### Computed ionisation energy, electron affinity and band gap of films that contain zinc

The values below were calculated, not measured. They cover ionisation energy, electron affinity and band gap for 8 films that contain zinc and were obtained with WC in SIESTA. Before these calculations, the structures had been relaxed with PBEsol.

| crystal | crystal structure | film | ionisation energy (eV) | electron affinity (eV) | band gap (eV) |
|---|---|---|---|---|---|
| Mg3Zn2O5(110) | I4/mmm | 8.5 Å | 4.64 | 2.562 | 2.08 |
| ZnSiO3(001) | C2/m | 16.6 Å | 7.71 | 4.834 | 2.88 |
| Mg2Zn3S5(11-20) | R3m | 7.7 Å | 6.21 | 3.143 | 3.07 |
| ZnHg3Te2Se2(010) | Cm | 4.4 Å | 5.26 | 3.418 | 1.84 |
| MgZn2O3(100) | Cmc2_1 | 14.6 Å | 6.39 | 4.535 | 1.85 |
| ZnCd2SeS2(100) | Imm2 | 4.1 Å | 5.99 | 3.483 | 2.50 |
| ZnCdHgTe3(010) | Imm2 | 6.7 Å | 5.08 | 3.594 | 1.49 |
| ZnSb(010) | Pbca | 7.7 Å | 4.48 | 3.907 | 0.58 |

In most pairs of crystals, the one with the higher ionisation energy also had the larger band gap. Against this tendency, ZnHg3Te2Se2(010) had a higher ionisation energy than Mg3Zn2O5(110) (5.26 eV and 4.64 eV) but a smaller band gap (1.84 eV and 2.08 eV).

Likewise, MgZn2O3(100) had a higher ionisation energy than ZnCd2SeS2(100) (6.39 eV against 5.99 eV), while the band gap of MgZn2O3(100) (1.85 eV) was smaller than that of ZnCd2SeS2(100) (2.50 eV). At the top of the range in band gap stood Mg2Zn3S5(11-20) with 3.07 eV, and at the bottom ZnSb(010) with 0.58 eV.